**Computed minimum direct gaps of selected crystals with the cubic perovskite structure**

Using PBEsol as implemented in FLEUR, the minimum direct gaps of 7 crystals with the cubic perovskite structure were calculated. The results are shown below. All structures used here had first been relaxed with PBE. The mean atomic mass is included for comparison. It follows from the formula and was not calculated.

| crystal | minimum direct gap (eV) | mean atomic mass (u) |
|---|---|---|
| SrTiO3 | 2.1 | 36.7 |
| LaGaO3 | 3.5 | 51.3 |
| RbGeBr3 | 0.6 | 79.6 |
| BaTiO3 | 1.8 | 46.6 |
| CaTiO3 | 2.3 | 27.2 |
| CsGeI3 | 0.6 | 117.2 |
| CsPbBr3 | 1.7 | 116.0 |

The series CaTiO3 2.3 eV, SrTiO3 2.1 eV, BaTiO3 1.8 eV replaces one element by the next heavier one in its group, and the minimum direct gap decreases each time. In general, the minimum direct gap tends to be smaller where the mean atomic mass is higher, though not in every case. LaGaO3 goes against this trend. Its mean atomic mass is higher than that of SrTiO3, 51.3 u against 36.7 u. Yet its minimum direct gap is larger, 3.5 eV against 2.1 eV. The 4 crystals that contain oxygen have a mean minimum direct gap of 2.4 eV, and the others one of 1.0 eV.